For 9 films that contain rubidium, the band gap and electron affinity were calculated with PBEsol, using VASP 6.6.1. The results are given in the table below.

\begin{tabular}{lrrrr}
\hline
crystal & crystal structure & film & band gap (eV) & electron affinity (eV) \\
\hline
RbAuS(100) & Cmcm & 13.2 Å & 1.9 & 2.457 \\
RbO(100) & Immm & 10.4 Å & 1.0 & 1.032 \\
Rb3Sb(0001) & P6\_3/mmc & 22.3 Å & 0.2 & 1.917 \\
CsRbCl2(001) & – & 14 Å, Rb at the surface & 4.6 & 1.407 \\
RbI(110) & CsCl type & 15.4 Å & 3.2 & 1.778 \\
RbLiS(100) & P4/nmm & 6.5 Å & 2.0 & 1.940 \\
Rb2NiF6(110) & Fm-3m & 8.9 Å & 1.4 & 6.325 \\
RbHfAgTe3(010) & P2\_1/m & 8.3 Å & 1.2 & 3.492 \\
RbAsC2N2(100) & – & 9 Å, As at the surface & 2.3 & 2.401 \\
\hline
\end{tabular}

Among these crystals, the band gap of CsRbCl2(001) is the largest, at 4.6 eV. That of Rb3Sb(0001) is the smallest, at 0.2 eV. In this set of crystals, the band gap does not follow the electron affinity in any recognizable way. For Rb3Sb(0001) and RbLiS(100), the electron affinity is nearly equal (1.917 eV and 1.940 eV), while the band gap differs markedly (0.2 eV and 2.0 eV).